**Calculated change in volume per atom, distance to the site's neighbours and maximum gap near the Fermi level for point defects in crystals that contain carbon**

Here you find 10 point defects in crystals that contain carbon, each with its change in volume per atom, distance to the site's neighbours and maximum gap near the Fermi level. These numbers come from r2SCAN calculations run in VASP.

```
crystal   crystal structure                      defect  change in volume (%)  mean distance to neighbours (Å)  max. gap near the Fermi level (eV)
SiC2N4                Pn-3m  Ga-doped, cell of 56 atoms                  2.12                            1.854                                 4.6
Ca2SiCO6                R32  Mg-doped, cell of 40 atoms                 -3.16                            2.168                                 4.5
Si5SnC6                P31m   P-doped, cell of 36 atoms                  3.38                            2.201                                 2.5
GeC                     R3m  Sb-doped, cell of 30 atoms                  2.49                            2.123                                 2.2
Mg2C3                  Pnnm   Y-doped, cell of 40 atoms                  1.85                            2.421                                 1.7
Si4SnC5                  Cm   B-doped, cell of 30 atoms                  1.37                            2.008                                 1.3
Si3SnC4               P-43m   B-doped, cell of 32 atoms                  1.26                            2.037                                 1.0
Be2C           antifluorite   P-doped, cell of 24 atoms                  8.51                            2.087                                 0.8
K2PtC2                P-3m1                     16.7% B                  3.25                            1.410                                 0.8
SiC                wurtzite  Fe-doped, cell of 36 atoms                  0.88                            1.980                                 0.6
```

The maximum gap near the Fermi level does not follow the change in volume per atom in any clear way in this set. Averaged over the 6 crystals that contain silicon, the change in volume per atom is 0.97 %. For the remaining crystals the mean is 4.03 %. The largest change in volume per atom in the table belongs to P-doped Be2C, with 8.51 %, and the smallest to Mg-doped Ca2SiCO6, with -3.16 %.